**Crystals of space group Cm that contain nitrogen, mean nearest-neighbour distance and Young's modulus**

Here are 10 crystals of space group Cm that contain nitrogen. Their mean nearest-neighbour distance and Young's modulus were calculated with PET-OMat-S in UPET.

| crystal | mean nearest-neighbour distance (Å) | Young's modulus (GPa) |
|---|---|---|
| Ta2W4CN5 | 2.197 | 476 |
| Al5InAs2N4 | 2.041 | 117 |
| Ta2W4C5N | 2.206 | 570 |
| Zr2Hf2NbN5 | 2.239 | 316 |
| TaMo5N6 | 2.178 | 400 |
| Hf2TaNb2CN4 | 2.182 | 313 |
| Ti3CrAlN5 | 2.030 | 369 |
| WMoN3F3 | 1.872 | 113 |
| SiGeSn2N4 | 1.907 | 194 |
| AlB5P2N4 | 1.596 | 164 |

A larger mean nearest-neighbour distance usually goes with a higher Young's modulus. Al5InAs2N4 breaks the pattern relative to SiGeSn2N4, with a larger mean nearest-neighbour distance (2.041 Å vs 1.907 Å) but a lower Young's modulus (117 GPa vs 194 GPa).